Calculated values of static permittivity and lattice thermal conductivity at 300 K follow for 13 crystals that contain oxygen. Method: PBEsol. Program: unnamed code.

| crystal | static relative permittivity | lattice thermal conductivity at 300 K (W/(m K)) |
|---|---|---|
| NaTaO3 (R3c) | 138.30 | 3 |
| HfTi3O8 (C222) | 96.59 | 4 |
| HfO2 (P4_2/nmc) | 81.78 | 4 |
| ZrO2 (Pca2_1) | 26.18 | 9 |
| ScVO4 (I4_1/a) | 23.13 | 5 |
| LaScO3 (P-6m2) | 16.90 | 10 |
| NbGaO4 (C2/m) | 15.79 | 9 |
| ScGaIn2O6 (P-6m2) | 14.85 | 13 |
| Si3SnO8 (C2/m) | 13.82 | 18 |
| MgSiO3 (R3c) | 13.43 | 19 |
| HfSiO4 (I4_1/amd) | 12.00 | 19 |
| HfSn3O8 (C222) | 10.21 | 15 |
| MgZnO2 (Pmc2_1) | 7.58 | 29 |

The lattice thermal conductivity at 300 K of MgZnO2 is the highest in the set (29 W/(m K)). The lattice thermal conductivity at 300 K of NaTaO3 is the lowest (3 W/(m K)). In most cases, a higher static permittivity goes with a lower lattice thermal conductivity at 300 K. MgSiO3 and HfSn3O8 go against this. MgSiO3 has the higher static permittivity (13.43 against 10.21), yet its lattice thermal conductivity at 300 K is higher: 19 W/(m K) against 15 W/(m K). Mean lattice thermal conductivity at 300 K: 19 W/(m K) for the 3 crystals that contain silicon, 10 W/(m K) for the rest.